**Isotopically pure lattice thermal conductivity at 300 K, minimum optical phonon frequency and lattice parameter c of crystals of space group R-3m that contain sulfur**

We calculate the isotopically pure lattice thermal conductivity at 300 K, minimum optical phonon frequency and lattice parameter c of 7 crystals of space group R-3m that contain sulfur with PBEsol, running GPAW, and collect the results in this table. Unlike the other columns, the mean atomic mass follows from the formula rather than from the calculations.

```
crystal  lattice thermal conductivity at 300 K, single isotopes (W/(m K))  min. optical phonon at Γ (cm⁻¹)  mean atomic mass (u)  c (Å)
LiScS2                                                               5.91                           199.43                    29  18.03
RbScS2                                                               4.60                            87.92                    49  22.47
NaInS2                                                               2.74                           123.06                    50  19.87
RbYS2                                                                4.27                            78.32                    60  22.67
KLaS2                                                                3.75                            95.54                    61  21.66
RbLaS2                                                               3.06                            68.84                    72  22.64
InTlS2                                                               1.32                            46.22                    96  21.92
```

At 5.91 W/(m K), the isotopically pure lattice thermal conductivity at 300 K of LiScS2 is the highest in the table. InTlS2 sits at the other end with 1.32 W/(m K). Crystals with a higher mean atomic mass mostly have a lower isotopically pure lattice thermal conductivity at 300 K.

The tendency does not hold for KLaS2 and NaInS2. Although KLaS2 has a higher mean atomic mass (61 u, against 50 u for NaInS2), its isotopically pure lattice thermal conductivity at 300 K of 3.75 W/(m K) is higher than the 2.74 W/(m K) of NaInS2. The isotopically pure lattice thermal conductivity at 300 K declines at each step of the series RbScS2 4.60 W/(m K), RbYS2 4.27 W/(m K), RbLaS2 3.06 W/(m K), in which one element descends its group.